# How crystals of three elements compare in effective electron mass, minimum direct gap and effective hole mass

For 15 crystals of three elements, we calculate the effective electron mass, minimum direct gap and effective hole mass with LDA (VWN), running the calculations in FLEUR, and collect the results in the table below. We take the structures as relaxed with PBE and do not relax them again. The mean atomic mass is simple arithmetic on the formula, not an output of the calculations.

| crystal | electron mass (mₑ) | minimum direct gap (eV) | hole mass (mₑ) | mean atomic mass (u) |
|---|---|---|---|---|
| NaCoO2 (R-3m) | 1.107 | 0.8 | 4.48 | 28.5 |
| Sc2SO2 (I4/mmm) | 4.977 | 2.2 | 0.62 | 30.8 |
| Mg3PbF8 (Pm-3m) | 0.770 | 4.8 | 2.11 | 36.0 |
| SiGeS4 (I-4) | 1.008 | 2.3 | 1.23 | 38.2 |
| Ca3PbF8 (Pm-3m) | 1.065 | 5.5 | 2.37 | 40.0 |
| Sc2SeO2 (I4/mmm) | 3.214 | 1.9 | 0.49 | 40.2 |
| K3BrCl2 (P-3m1) | 0.363 | 4.3 | 1.33 | 44.7 |
| HfGeO4 (Cmmm) | 0.318 | 1.4 | 1.72 | 52.5 |
| ZrSn3S8 (R-3m) | 0.468 | 0.6 | 0.94 | 58.7 |
| Zn5HgS6 (P3m1) | 0.120 | 0.7 | 0.43 | 60.0 |
| Zn2SeS (P3m1) | 0.115 | 1.1 | 0.28 | 60.4 |
| Zn5PbS6 (P3m1) | 0.919 | 1.2 | 0.52 | 60.5 |
| BiHS (P4/nmm) | 0.153 | 1.2 | 0.47 | 80.7 |
| SrSnSe2 (R-3m) | 0.196 | 1.0 | 0.32 | 91.1 |
| CsSnBr3 (cubic perovskite) | 0.132 | 0.6 | 0.07 | 98.3 |

Between CsSnBr3, at 0.07 mₑ, and NaCoO2, at 4.48 mₑ, lie the effective hole masses of all the other crystals. The table shows an opposing tendency: a larger effective hole mass usually goes with a lower mean atomic mass. The trend does not hold for HfGeO4 and Sc2SO2. The effective hole mass of HfGeO4 (1.72 mₑ) exceeds that of Sc2SO2 (0.62 mₑ), while the mean atomic mass of HfGeO4 (52.5 u) is higher than the 30.8 u of Sc2SO2. Another exception involves ZrSn3S8 and Sc2SeO2. The effective hole mass of ZrSn3S8 is larger, at 0.94 mₑ compared with 0.49 mₑ, but its mean atomic mass is higher: 58.7 u versus 40.2 u.